## Computed lattice parameter a, maximum zone-centre phonon frequency without LO shift and density for crystals of space group P3m1

Using r2SCAN+rVV10 in VASP, we calculated the lattice parameter a, maximum zone-centre phonon frequency without LO shift and density of 11 crystals of space group P3m1, and the results are listed below.

| crystal | a (Å) | max. phonon at Γ, no LO shift (cm⁻¹) | density (g/cm³) |
|---|---|---|---|
| MgSnN2 | 3.4164 | 670 | 5.1 |
| Al3AsP2 | 3.9104 | 448 | 2.9 |
| PbIBr | 4.4758 | 122 | 6.0 |
| Al3P2N | 3.6023 | 694 | 2.6 |
| TiSiC2 | 3.2342 | 751 | 3.6 |
| MgCdHgTe3 | 4.6064 | 258 | 5.8 |
| B2SbAs | 3.5332 | 677 | 5.7 |
| SnSeS | 3.7407 | 318 | 5.2 |
| TiSnSe4 | 3.7065 | 280 | 5.4 |
| MgCdHgSe3 | 4.2968 | 287 | 5.7 |
| MgCdHgS3 | 4.1077 | 359 | 4.9 |

The table spans maximum zone-centre phonon frequency without LO shift values from 122 cm⁻¹ for PbIBr up to 751 cm⁻¹ for TiSiC2. There is a general tendency for the maximum zone-centre phonon frequency without LO shift to be lower in crystals whose lattice parameter a is larger.

Exceptions exist. Take MgCdHgS3: its lattice parameter a, 4.1077 Å, is larger than that of TiSnSe4, 3.7065 Å. Yet its maximum zone-centre phonon frequency without LO shift, 359 cm⁻¹, is higher than that of TiSnSe4, 280 cm⁻¹. A further exception is Al3P2N compared with MgSnN2. Its lattice parameter a is larger, 3.6023 Å against 3.4164 Å, but its maximum zone-centre phonon frequency without LO shift of 694 cm⁻¹ is higher than the 670 cm⁻¹ of MgSnN2. A mean maximum zone-centre phonon frequency without LO shift of 295 cm⁻¹ applies to the 3 crystals that contain selenium, against 497 cm⁻¹ for all other entries.